### Crystals that contain aluminium: density and elastic constant C12 from calculation

Listed here are 12 crystals that contain aluminium together with their density and elastic constant C12, which were obtained from HSE06 calculations in the unnamed plane-wave code. Calculations of this kind do not show whether all of these crystals can be made, and some of them exist only on paper.

| crystal | structure | density (g/cm³) | C12 (GPa) |
|---|---|---|---|
| ScHfAl | P4/nmm | 6.24 | 91.6 |
| NbAl5Ni4 | P4/mmm | 6.06 | 126.8 |
| Zr3Al3NiCu2 | P-62m | 6.11 | 81.0 |
| AlGa2Co2 | P-3m1 | 7.15 | 113.0 |
| TaAl10W | P312 | 5.63 | 63.8 |
| Al2NiPt | Heusler | 9.71 | 175.5 |
| AlGaAg2O4 | R-3m | 6.78 | 90.8 |
| HfZn3Al3 | R-3m | 5.90 | 46.1 |
| ZrHfAl4 | F-43m | 6.01 | 49.4 |
| ZnAl2SiAs4 | I-42m | 4.16 | 53.2 |
| LaAlGa | P-6m2 | 5.29 | 37.2 |
| Al3Co4Si | R3 | 6.33 | 125.5 |

Across the table, the elastic constant C12 ranges from 37.2 GPa for LaAlGa to 175.5 GPa for Al2NiPt. Crystals with a higher elastic constant C12 tend to have a higher density as well. An exception is NbAl5Ni4: its elastic constant C12 (126.8 GPa) is higher than that of AlGaAg2O4 (90.8 GPa), yet its density, 6.06 g/cm³, is lower than that of AlGaAg2O4 (6.78 g/cm³). On average, crystals that contain nickel (3 of them) show an elastic constant C12 of 127.8 GPa, and the others one of 74.5 GPa.